The table lists elastic constant C44, elastic constant C12, elastic constant C33 and minimum optical phonon frequency for 9 crystals that contain lead. All values were calculated with vdW-DF-cx in SIESTA.

| crystal | structure | C44 (GPa) | C12 (GPa) | C33 (GPa) | min. optical phonon at Γ (cm⁻¹) |
|---|---|---|---|---|---|
| GePbO2 | P4/nmm | 21.47 | 85 | 32 | 35.8 |
| GePbO2 | P4mm | 27.65 | 84 | 46 | 92.5 |
| Li2SnPb | P4/mmm | 20.24 | 18 | 48 | 22.9 |
| GeSnPb2 | P-4m2 | 19.63 | 21 | 50 | 18.4 |
| HgPbTe2 | R-3m | 17.54 | 40 | 64 | 49.3 |
| GePbSeS | R3m | 50.69 | 27 | 85 | 62.5 |
| Pb4Bi2O | I4/mmm | 2.11 | 31 | 98 | -88.0 |
| ZnPbSeS | R3m | 34.81 | 57 | 107 | 59.4 |
| YPbPTe | P4/mmm | 18.11 | 64 | 162 | -52.1 |

Minimum optical phonon frequency spans from -88.0 cm⁻¹ for Pb4Bi2O to 92.5 cm⁻¹ for GePbO2 (P4mm). So GePbO2 (P4mm) has the highest minimum optical phonon frequency and Pb4Bi2O the lowest minimum optical phonon frequency. There is a tendency here. Crystals with a higher minimum optical phonon frequency mostly show a higher elastic constant C44 too. One exception is HgPbTe2 compared with Li2SnPb. The minimum optical phonon frequency of HgPbTe2 is higher (49.3 cm⁻¹ against 22.9 cm⁻¹). Its elastic constant C44, 17.54 GPa, is still lower than the 20.24 GPa of Li2SnPb. A minus sign marks an imaginary phonon frequency in this table. Such a mode shows that the structure is not stable in this form.